**Outward shift of the neighbours, maximum shift of a host atom and defect formation energy of point defects in crystals that contain nickel**

The table below lists the outward shift of the neighbours, maximum shift of a host atom and defect formation energy of 6 point defects in crystals that contain nickel, all calculated with PET-MAD-S 1.6 in UPET 0.3.1.

\begin{tabular}{lrrrrr}
\hline
crystal & crystal structure & defect & mean outward shift of neighbours (Å) & max. shift of a host atom (Å) & defect formation energy (eV) \\
\hline
LaYNi2C4 & Pmm2 & Y vacancy, cell of 31 atoms & 0.149 & 0.3 & 3.244 \\
NiPd2PtSi4 & Pm & Si vacancy (site 3 of 4), cell of 31 atoms & 0.063 & 0.1 & 0.980 \\
GaNi & CsCl type & Ni vacancy, cell of 31 atoms & -0.067 & 0.1 & -0.522 \\
Co3Ni2Si10 & R-3m & Si vacancy (site 3 of 5), cell of 44 atoms & 0.053 & 0.1 & 1.205 \\
NiAg2Sn & P4/nmm & Ag vacancy (13-fold site), cell of 31 atoms & -0.046 & 0.1 & 0.527 \\
CoNiSi2As2 & R3m & As vacancy (next to 3 Co, 1 Ni and 6 Si), cell of 23 atoms & -0.084 & 0.2 & 0.408 \\
\hline
\end{tabular}

A larger outward shift of the neighbours tended to go with a higher defect formation energy in this set. Comparing the Si vacancy in NiPd2PtSi4 with the Si vacancy in Co3Ni2Si10 went against the tendency: the outward shift of the neighbours of the Si vacancy in NiPd2PtSi4 was larger (0.063 Å against 0.053 Å), yet its defect formation energy was lower (0.980 eV against 1.205 eV). The Y vacancy in LaYNi2C4 gave the highest defect formation energy of all the crystals listed (3.244 eV), and the Ni vacancy in GaNi gave the lowest defect formation energy (−0.522 eV).

The defects were neutral, and their energies referred to atoms exchanged with the pure elements.